Table below has 6 films that contain oxygen. Columns: electron affinity and band gap. All values calculated with MS2 in GPAW. Structures were relaxed beforehand with a different method, r2SCAN.

\begin{tabular}{lrrrr}
\hline
crystal & crystal structure & film & electron affinity (eV) & band gap (eV) \\
\hline
SiGeO4(100) & P2\_1 & 4.3 Å & 3.773 & 4.8 \\
Li2O(111) & antifluorite & 13.2 Å & 0.839 & 3.2 \\
PbSO3(010) & P2\_1/m & 8.0 Å & 3.422 & 2.7 \\
SiO2(0001) & P3\_221 & 9.1 Å & 4.254 & 4.3 \\
HfO2(100) & P4\_2/nmc & 8.8 Å & 1.737 & 3.4 \\
Rb2CO3(10-11) & P6\_3/mcm & 6.1 Å & 0.611 & 2.6 \\
\hline
\end{tabular}

Trend: larger band gap, larger electron affinity. It holds for most rows, not all. SiGeO4(100) and SiO2(0001) go against this. Band gap: 4.8 eV for SiGeO4(100), 4.3 eV for SiO2(0001). Electron affinity: 3.773 eV for SiGeO4(100), 4.254 eV for SiO2(0001). So SiGeO4(100) has the larger band gap but the smaller electron affinity. Band gap runs from 2.6 eV for Rb2CO3(10-11) up to 4.8 eV for SiGeO4(100).